The following values of Drude plasma energy, product of resistivity and mean free path and mean nearest-neighbour distance were obtained by calculation for 7 crystals with the hcp structure. All calculations used r2SCAN as implemented in VASP 6.6.1.

```
crystal	Drude plasma energy (eV)	resistivity × mean free path (×10⁻¹⁶ Ω m²)	mean nearest-neighbour distance (Å)
Mg	7.405	10.46	3.1601
Ag	9.208	8.49	2.9038
Ti	3.890	12.14	2.8738
Tc	8.327	4.89	2.6987
Os	8.615	5.57	2.6782
Ru	8.955	4.63	2.6422
Fe	7.014	4.13	2.3829
```

The data show that a larger mean nearest-neighbour distance is usually found alongside a larger product of resistivity and mean free path. Ti and Mg do not follow the tendency. The product of resistivity and mean free path is 12.14 ×10⁻¹⁶ Ω m² for Ti and 10.46 ×10⁻¹⁶ Ω m² for Mg, so larger for Ti, while the mean nearest-neighbour distance of Ti (2.8738 Å) is smaller than that of Mg (3.1601 Å). Of all entries, Mg has the largest mean nearest-neighbour distance (3.1601 Å) and Fe the smallest (2.3829 Å).